The table below lists the mean nearest-neighbour distance, density of states near the Fermi level and density of 9 elemental crystals, all calculated at the PW91 level with GPAW 26.7.0.

```
crystal        mean nearest-neighbour distance (Å)  DOS within 0.2 eV of the Fermi level (states/eV per atom)  density (g/cm³)
Re (hcp)                                     2.753                                                      0.820           20.706
W (hcp)                                      2.777                                                      1.019           18.490
Ru (hcp)                                     2.659                                                      0.818           12.204
Cd (hcp)                                     2.995                                                      0.241            8.215
Pb (diamond)                                 3.039                                                      0.301            7.962
Cd (fcc)                                     3.172                                                      0.374            8.269
Pb (I4_1/amd)                                3.241                                                      0.643           10.448
Sn (I4_1/amd)                                3.070                                                      0.501            6.972
Mo (hcp)                                     2.756                                                      1.337            9.908
```

The extremes of density are found in Re (20.706 g/cm³) and Sn (6.972 g/cm³). There is a general tendency for the density of states near the Fermi level to be higher in those crystals whose density is higher. Compare Re with Mo: the density is higher for Re (20.706 g/cm³, against 9.908 g/cm³), whereas the density of states near the Fermi level is lower (0.820 states/eV per atom, against 1.337 states/eV per atom).